Here we give the minimum direct gap, electron affinity and ionisation energy for 10 films that contain aluminium. These are calculated values, obtained with HSE06 in the unnamed plane-wave code. All calculations start from structures previously relaxed with PBE.

<table>
<tr><th>crystal</th><th>crystal structure</th><th>film</th><th>minimum direct gap (eV)</th><th>electron affinity (eV)</th><th>ionisation energy (eV)</th></tr>
<tr><td>Al2O3(100)</td><td>Pbcn</td><td>7.1 Å</td><td>5.6</td><td>1.62</td><td>7.213</td></tr>
<tr><td>ScAlMgO4(11-20)</td><td>R3m</td><td>6.5 Å</td><td>5.1</td><td>1.73</td><td>6.842</td></tr>
<tr><td>NbAlO4(100)</td><td>C2/m</td><td>5.8 Å</td><td>5.4</td><td>3.47</td><td>8.657</td></tr>
<tr><td>Al5P3N2(11-20)</td><td>R3m</td><td>7.2 Å</td><td>2.5</td><td>3.61</td><td>5.926</td></tr>
<tr><td>AlInCu2O4(11-20)</td><td>P-3m1</td><td>4.7 Å</td><td>1.5</td><td>3.74</td><td>5.203</td></tr>
<tr><td>ZnAlInO4(11-20)</td><td>R3m</td><td>4.9 Å</td><td>2.7</td><td>3.93</td><td>6.593</td></tr>
<tr><td>Al2Ga3AsP4(11-20)</td><td>R3m</td><td>7.9 Å</td><td>2.3</td><td>3.96</td><td>5.913</td></tr>
<tr><td>Al6As5P(10-10)</td><td>P31m</td><td>6.0 Å</td><td>2.0</td><td>4.28</td><td>5.962</td></tr>
<tr><td>AlInO3(11-20)</td><td>R3c</td><td>7.8 Å</td><td>3.2</td><td>4.36</td><td>7.518</td></tr>
<tr><td>Al3GaInAs5(11-20)</td><td>R3m</td><td>6.2 Å</td><td>1.0</td><td>4.68</td><td>5.614</td></tr>
</table>

Crystals with a larger minimum direct gap tend to have a smaller electron affinity, though not without exceptions. Compare AlInO3(11-20) and AlInCu2O4(11-20). The minimum direct gap of AlInO3(11-20) (3.2 eV) is larger than that of AlInCu2O4(11-20) (1.5 eV), but the electron affinity of AlInO3(11-20) (4.36 eV) is larger than that of AlInCu2O4(11-20) (3.74 eV). For the other crystals the mean electron affinity is 3.21 eV, whereas the 3 crystals that contain arsenic average 4.31 eV. At the two ends of the electron affinity range stand Al3GaInAs5(11-20), at the top with 4.68 eV, and Al2O3(100), at the bottom with 1.62 eV.